**Computed maximum atomic spin moment and gap between filled and empty levels of point defects in crystals that contain oxygen**

The following table presents the maximum atomic spin moment and gap between filled and empty levels of 16 point defects in crystals that contain oxygen, as calculated with HSE06+D3(BJ) using the unnamed plane-wave code. The crystal structures used in these calculations had previously been relaxed with PBEsol.

| crystal | crystal structure | defect | max. spin moment of an atom (μB) | gap between filled and empty levels (eV) |
|---|---|---|---|---|
| LiTaO3 | R3c | Ru-doped, cell of 40 atoms | 1.58 | 2.63 |
| Lu2NbVO8 | I-4 | Li interstitial, cell of 25 atoms | 0.72 | 0.83 |
| MgZnSn2O6 | R3 | Cu-doped, cell of 40 atoms | 0.69 | 0.00 |
| ThO2 | I4/mmm | N-doped, −2% biaxial strain in the (001) plane, cell of 24 atoms | 0.66 | 0.00 |
| NbVO5 | Cc | Cl-doped, cell of 28 atoms | 0.66 | 2.20 |
| AlGaO3 | Cm | Ga vacancy (6-fold site), cell of 29 atoms | 0.64 | 0.62 |
| ScAlO3 | R3c | Sc vacancy, cell of 39 atoms | 0.61 | 0.53 |
| Mg2Zn3CdO6 | R3 | Zn vacancy, cell of 23 atoms | 0.59 | 0.00 |
| HfTi3O8 | Cm | 4.17% N | 0.57 | 2.22 |
| TaNbAl2O8 | Cm | Zn-doped, cell of 36 atoms | 0.41 | 1.17 |
| ScZnInO4 | R3m | Zn vacancy, cell of 48 atoms | 0.39 | 0.00 |
| MgZnO2 | Pmn2_1 | Ag-doped, cell of 32 atoms | 0.38 | 1.10 |
| Zn2AsHO5 | P-1 | Si-doped, cell of 36 atoms | 0.34 | 0.55 |
| Ba2LaTaO6 | C2/m | Ag-doped, cell of 40 atoms | 0.34 | 1.55 |
| InCuO2 | R-3m | Hg-doped, cell of 28 atoms | 0.18 | 0.00 |
| ScGaIn2O6 | R3 | Hg-doped, cell of 40 atoms | 0.15 | 0.00 |

In the present set, the gap between filled and empty levels offers no clear indication of the maximum atomic spin moment. Among the crystals in the table, 3 contain tantalum. Their mean gap between filled and empty levels is 1.78 eV, compared with 0.62 eV for the remainder.